For 8 crystals of space group Cmcm that contain hydrogen, the density, volume per atom and band gap were calculated with PBE in VASP 6.6.1. The values are given below. It should be kept in mind that PBE usually gives band gaps smaller than those measured.

| crystal | density (g/cm³) | volume per atom (Å³) | band gap (eV) |
|---|---|---|---|
| BeH2 | 0.8 | 7.6 | 6.07 |
| GaH | 4.8 | 12.3 | 0.00 |
| DyAgH2 | 8.3 | 13.6 | 0.00 |
| H | 0.1 | 15.1 | 9.14 |
| NaH | 1.3 | 15.9 | 3.05 |
| Zr3H | 6.4 | 17.8 | 0.00 |
| NaH2 | 0.8 | 18.1 | 0.00 |
| H2Se | 1.8 | 25.0 | 2.78 |

Where the band gap is larger, the density is mostly lower. Against the tendency, the density of H2Se is higher than that of NaH2 (1.8 g/cm³ against 0.8 g/cm³), although H2Se has the larger band gap (2.78 eV against 0.00 eV).